## Calculated values of net spin moments per atom across crystals of space group P4/mmm that contain gold

For 10 crystals of space group P4/mmm that contain gold, we calculated the net spin moments per atom with PBEsol, using Quantum ESPRESSO, and the results are collected in the table below. The column for mean atomic mass is derived from each formula and does not depend on the calculations.

<table>
<tr><th>crystal</th><th>net moment per atom (μB)</th><th>mean atomic mass (u)</th></tr>
<tr><td>AuRh</td><td>0.1</td><td>149.94</td></tr>
<tr><td>Mn6AlAuC2</td><td>1.1</td><td>57.76</td></tr>
<tr><td>AlNi6Au</td><td>0.2</td><td>72.01</td></tr>
<tr><td>Mn2AuIr</td><td>1.7</td><td>124.77</td></tr>
<tr><td>Mn2ZnAu</td><td>0.0</td><td>93.06</td></tr>
<tr><td>Sr2CrAuO4</td><td>0.5</td><td>61.03</td></tr>
<tr><td>CoAu</td><td>0.9</td><td>127.95</td></tr>
<tr><td>FeAuPt2</td><td>1.0</td><td>160.74</td></tr>
<tr><td>BaMnAu2</td><td>1.1</td><td>146.55</td></tr>
<tr><td>GaFe2Au</td><td>1.2</td><td>94.60</td></tr>
</table>

Sorting the crystals by mean atomic mass brings no visible order to their net spin moment per atom.